For 17 crystals that contain oxygen, the transverse speed of sound, Young's modulus and formation energy were calculated with MACE-MPA-0+D3(BJ) using MACE 0.3.16, and the results are given below.

```
crystal,structure,transverse speed of sound (km/s),Young's modulus (GPa),formation energy (eV/atom)
Cs2BiSbO4,C2,1.45,31,-1.63
In2CuAuO4,C2/m,2.05,90,-1.19
ScTaN2O,Cmmm,2.27,81,-1.98
Zr2HfSnO8,C222,2.34,90,-3.14
Mg2ZnCdO4,Amm2,2.38,69,-2.05
Hf3Ge3N4O6,Amm2,2.96,171,-1.84
Lu3YO6,R3,2.97,196,-3.88
Al3As2PO12,C2,3.05,66,-2.39
PbZrO3,cubic perovskite,3.12,199,-2.59
ZnCdSiO4,Pmma,3.14,151,-1.89
AlIn7O12,P1,3.18,189,-1.93
SrLi2TaNbO7,I4mm,3.60,181,-2.91
Ba3Hf2TiO9,P-3m1,3.65,252,-3.52
YSc2InO6,R3,3.71,182,-3.24
Ba3HfTi2O9,P-3m1,3.92,262,-3.41
SrCaO2,P-3m1,3.99,168,-3.09
YAlO3,R32,4.07,206,-3.33
```

As a tendency, the formation energy was lower for crystals with a higher Young's modulus. AlIn7O12 was an exception when compared with Zr2HfSnO8. Its Young's modulus was higher, 189 GPa against 90 GPa, and yet its formation energy was higher, -1.93 eV/atom against -3.14 eV/atom. Although Hf3Ge3N4O6 and SrCaO2 were nearly matched in Young's modulus (171 GPa against 168 GPa), the formation energy came out at -1.84 eV/atom for Hf3Ge3N4O6 and -3.09 eV/atom for SrCaO2.

Whether each of these crystals can actually be made was not shown by the calculations. Some of them exist only on paper.